Below you will find 11 crystals of space group R-3m. Their formation energies were calculated with PBE+D3(BJ), and VASP 6.6.1 was the program used. The column with the mean atomic mass is worked out from the formula and is not an output of the calculations.

```
crystal,mean atomic mass (u),formation energy (eV/atom)
SnSb2O4,61,-0.94
BiSb3Te6,134,-0.15
As8S9,52,-0.17
In4Te3,120,-0.25
Sb8Te9,125,-0.11
Au4C3,118,1.65
As8Te9,103,0.00
Bi3Se4,135,-0.33
CdI2,122,-0.86
Sb2Se3,96,-0.27
As8Se9,77,-0.11
```

A quick scan shows that the formation energy ranges from -0.94 eV/atom for SnSb2O4 up to 1.65 eV/atom for Au4C3. Next, look at formation energy against mean atomic mass. Here the values do not follow any clear pattern. Consider the series As8S9 -0.17 eV/atom, As8Se9 -0.11 eV/atom, As8Te9 0.00 eV/atom. From one crystal to the next, a single element is replaced by the one below it in the same group, and each time the formation energy increases.